Listed below are 6 sheets that contain tellurium together with their ionisation energy and effective electron mass. These quantities were computed at the PBEsol+D3(BJ) level, and GPAW was used for all calculations. The crystal structures had been relaxed beforehand with PBE+D3(BJ).

```
crystal,form,ionisation energy (eV),electron mass (mₑ)
InTe,2 layers,5.03,0.1
Bi2Sb4Te3Se6,single layer,5.36,0.1
TeO2,2 layers,5.51,0.5
Sb2Te2O,2 layers,4.40,1.1
Bi2Sb4Te6Se3,single layer,4.98,0.1
BiSbTe2Se,2 layers,4.82,0.1
```

The ionisation energy ranges from 4.40 eV for Sb2Te2O to 5.51 eV for TeO2. For the crystals in the table, the effective electron mass gives no clear indication of the ionisation energy.